For 6 crystals of space group Pmm2 that contain sulfur, the mean nearest-neighbour distance and net spin moment per atom were obtained from LDA calculations in CP2K and are collected in the following table.

```
crystal	mean nearest-neighbour distance (Å)	net moment per atom (μB)
NaTiSeS	2.431	0.2
MgMnSeS	2.423	1.2
CrGaS2Br2	2.414	0.5
Cr4S3I4O	2.378	1.0
Cr4S3Br4O	2.306	1.0
VCuSeS	2.267	0.5
```

The smallest mean nearest-neighbour distance is obtained for VCuSeS, with 2.267 Å, and the largest for NaTiSeS, with 2.431 Å. When the net spin moment per atom is compared with the mean nearest-neighbour distance, no clear pattern emerges.